### Density of states near the Fermi level, Fermi velocity, degree of spin polarisation near the Fermi level and net spin moment per atom across crystals that contain chromium

Below are density of states near the Fermi level, Fermi velocity, degree of spin polarisation near the Fermi level and net spin moment per atom of 6 crystals that contain chromium. The values come from vdW-DF-cx calculations run in SIESTA 5.4.2. Before this step, each structure was relaxed with PBEsol.

```json
[
  {"crystal": "NbCrSiC", "structure": "R3m", "DOS within 0.2 eV of the Fermi level (states/eV per atom)": 0.908, "mean Fermi velocity (×10⁵ m/s)": 2.647, "degree of spin polarisation (%)": 12, "net moment per atom (μB)": 0.109},
  {"crystal": "CrB2", "structure": "P6/mmm", "DOS within 0.2 eV of the Fermi level (states/eV per atom)": 0.858, "mean Fermi velocity (×10⁵ m/s)": 2.663, "degree of spin polarisation (%)": 58, "net moment per atom (μB)": 0.224},
  {"crystal": "CrFeCoNi", "structure": "Pmm2", "DOS within 0.2 eV of the Fermi level (states/eV per atom)": 0.953, "mean Fermi velocity (×10⁵ m/s)": 2.791, "degree of spin polarisation (%)": 3, "net moment per atom (μB)": 0.592},
  {"crystal": "CrAgTeSe", "structure": "R3m", "DOS within 0.2 eV of the Fermi level (states/eV per atom)": 0.429, "mean Fermi velocity (×10⁵ m/s)": 3.735, "degree of spin polarisation (%)": 97, "net moment per atom (μB)": 0.750},
  {"crystal": "CrFeTeSe", "structure": "P3m1", "DOS within 0.2 eV of the Fermi level (states/eV per atom)": 0.512, "mean Fermi velocity (×10⁵ m/s)": 3.129, "degree of spin polarisation (%)": 75, "net moment per atom (μB)": 1.001},
  {"crystal": "VCrSe2", "structure": "P-3m1", "DOS within 0.2 eV of the Fermi level (states/eV per atom)": 0.924, "mean Fermi velocity (×10⁵ m/s)": 2.436, "degree of spin polarisation (%)": 51, "net moment per atom (μB)": 1.310}
]
```

Degree of spin polarisation near the Fermi level and density of states near the Fermi level tend to move in opposite directions: where degree of spin polarisation near the Fermi level is higher, density of states near the Fermi level is usually lower. An exception: VCrSe2 has a higher degree of spin polarisation near the Fermi level than NbCrSiC (51 %, 12 %), while its density of states near the Fermi level of 0.924 states/eV per atom is higher than the 0.908 states/eV per atom of NbCrSiC. Mean density of states near the Fermi level: 0.622 states/eV per atom for the 3 crystals that contain selenium, 0.906 states/eV per atom for the rest.